## Density, elastic constant C44 and elastic constant C12 of crystals that contain tungsten

Consider the 16 crystals that contain tungsten in the table below, whose density, elastic constant C44 and elastic constant C12 have been obtained from MACE-MPA-0 calculations run in MACE.

```
crystal    structure  density (g/cm³)  C44 (GPa)  C12 (GPa)
NbWSi4      I4_1/amd              7.8        163       76.0
TaWSi2Ge2       P4mm             10.6        120      129.2
RhIrW6          Pm-3             19.0         84      249.4
W2MoO9         P-3m1              5.9        179      100.0
Hf3W2N5         R-3m             14.5        140      236.3
TiIr2W        P4/mmm             17.2         70      127.3
AlCo2W        P4/mmm             11.1        149      169.2
CrW2MoN4       P-3m1             12.3        183      304.4
WP           WC type             12.4        160      217.0
Ta2V2WC5        R-3m             11.5        208      206.6
HfW5N6         P-31m             15.9        195      364.8
TaCrWN3          P-6             12.5         71      275.4
WMo2N3         P-3m1             11.6        204      324.8
Cu5W            R-3c             11.0         42      176.6
Li2ZrWO6        P4/m              5.2         48      100.4
Nb4WSi        P4/mcc              9.3         67      131.4
```

Broadly speaking, the crystals with a higher density are also those with a higher elastic constant C12, though the link is a tendency rather than a rule. A case that runs against it is TiIr2W, whose density of 17.2 g/cm³ exceeds the 11.6 g/cm³ of WMo2N3, while its elastic constant C12 of 127.3 GPa is lower than the value for WMo2N3, 324.8 GPa. Once more the tendency fails for Hf3W2N5 and CrW2MoN4. Of the two, Hf3W2N5 shows the higher density, 14.5 g/cm³ against 12.3 g/cm³, but Hf3W2N5's elastic constant C12 of 236.3 GPa is lower than the value of 304.4 GPa obtained for CrW2MoN4. Of all the crystals in the table, RhIrW6 has the highest density, 19.0 g/cm³, and Li2ZrWO6 the lowest, 5.2 g/cm³. A similar density does not guarantee a similar elastic constant C12. For Ta2V2WC5 and WMo2N3 the density is 11.5 g/cm³ and 11.6 g/cm³, but the elastic constant C12 is 206.6 GPa and 324.8 GPa.